The table lists the mean nearest-neighbour distance and band gap of 9 crystals of space group I-42m, calculated with r2SCAN in VASP 6.6.1.

```
crystal,mean nearest-neighbour distance (Å),band gap (eV)
Zr3SnO8,2.0413,4.4
Cu2HgI4,2.6474,0.9
In2CdGeBi4,2.8218,0.0
MgAg2GeSe4,2.4753,0.6
In2CdTe4,2.8274,1.0
CoCu2SnSe4,2.4280,0.0
MgAu2GeSe4,2.4786,0.0
Hg4TeS3,2.6039,0.0
MgCu2GeSe4,2.4277,0.5
```

The mean nearest-neighbour distance ranges from 2.0413 Å for Zr3SnO8 to 2.8274 Å for In2CdTe4. In this table the mean nearest-neighbour distance and the band gap show no clear relation.